Calculations with r2SCAN+D3(BJ) in GPAW 26.7.0 give the band gaps listed below for 7 crystals that contain carbon. The structures entering these calculations were taken from an earlier relaxation with HSE06+D3. The mean atomic mass is not a result of the calculations, but follows directly from the formula.

```
crystal  structure  band gap (eV)  mean atomic mass (u)
H4CSN2      P2_1/c          4.737                   9.5
TeH4CN2     P2_1/c          3.505                  21.5
Se2C          Pbcn          2.584                  56.7
CO2           Pbcn          7.275                  14.7
CS2           Pbcn          3.385                  25.4
H4SeCN2   P2_12_12          3.176                  15.4
Te2C          Pbcn          1.204                  89.1
```

Crystals with a larger band gap tend to have a lower mean atomic mass. The tendency does not hold for every pair. For TeH4CN2, the band gap is larger than for H4SeCN2 (3.505 eV and 3.176 eV), but the mean atomic mass is higher (21.5 u and 15.4 u). Of all crystals listed, CO2 has the largest band gap (7.275 eV), while Te2C has the smallest (1.204 eV).